**Crystals of space group F-43m: net spin moments per atom**

We calculate the net spin moments per atom of 13 crystals of space group F-43m. We use PBE and run the calculations in CP2K 2026.2. The table below shows the results. We take the structures as relaxed with PBEsol. No calculation gives the mean atomic mass. We take it from the formula.

\begin{tabular}{lrr}
\hline
crystal & mean atomic mass (u) & net moment per atom (μB) \\
\hline
CaRuPbBiO6 & 65.33 & 0.00 \\
AlMo4Se8 & 80.20 & 0.07 \\
GaMo4Se8 & 83.48 & 0.07 \\
MgAl4CuO8 & 23.13 & 0.07 \\
TiPt4Mo & 154.02 & 0.26 \\
TiNi4Mo & 63.10 & 0.37 \\
ScHfMn4 & 73.87 & 0.38 \\
KLaTaFeO6 & 51.08 & 0.49 \\
TiNi4GeO8 & 34.52 & 0.57 \\
NbMnTlCo & 102.79 & 0.87 \\
ZrAlFe4 & 56.93 & 1.02 \\
MnAgPtPb & 141.27 & 1.09 \\
AlGaFe4O8 & 32.01 & 1.29 \\
\hline
\end{tabular}

- The net spin moment per atom ranges from 0.00 μB for CaRuPbBiO6 to 1.29 μB for AlGaFe4O8.
- The mean atomic mass neither rises nor falls in any clear way with the net spin moment per atom here.
- The 3 crystals that contain iron have a mean net spin moment per atom of 0.93 μB. The others have a mean of 0.38 μB.